Films that contain oxygen: ionisation energy, band gap and electron affinity

The ionisation energy, band gap and electron affinity tabulated here were calculated for 13 films that contain oxygen. The calculations used optB88-vdW and were run in SIESTA. Prior to these calculations, all structures had been relaxed using PBE.

```
crystal            crystal structure                    film  ionisation energy (eV)  band gap (eV)  electron affinity (eV)
NbVO4(100)                      Imm2                   4.0 Å                     4.3            0.3                   4.008
LiLa2RuO6(010)                P2_1/c                  11.6 Å                     5.1            0.3                   4.800
HfGeO4(100)                     Cmmm                   9.8 Å                     7.9            0.4                   7.504
ZnSnO3(001)                     C2/m                  18.0 Å                     7.7            1.2                   6.553
AlCuO2(11-20)               P6_3/mmc                   7.2 Å                     5.1            1.6                   3.493
Ta2O5(010)                      Cmmm                   6.6 Å                     5.7            1.8                   3.893
Li2Nb2SeO5(10-11)                  –  9 Å, Se at the surface                     6.7            2.0                   4.682
TiO2(010)                       Pbca                  13.9 Å                     7.8            2.2                   5.558
Li2Nb2SO5(10-11)                   –   9 Å, S at the surface                     6.9            2.4                   4.535
HfTiO4(001)                     C2/m                  19.5 Å                     8.4            3.0                   5.396
YNbO4(110)                      C2/c                   9.6 Å                     5.5            3.4                   2.153
LiNbO3(10-11)                      –   9 Å, O at the surface                     7.4            3.6                   3.810
SiO2(0001)                    P3_121                  12.9 Å                     8.6            3.7                   4.892
```

Crystals with a higher ionisation energy tend, on the whole, to have a larger electron affinity as well. One departure from the trend involves LiNbO3(10-11) and LiLa2RuO6(010). The ionisation energy is 7.4 eV for LiNbO3(10-11) and 5.1 eV for LiLa2RuO6(010), whereas the electron affinity is 3.810 eV and 4.800 eV respectively, so the electron affinity of LiNbO3(10-11) is smaller despite its higher ionisation energy. Averaged over the 5 crystals that contain niobium, the electron affinity is 3.838 eV. For the remaining crystals the average is 5.261 eV.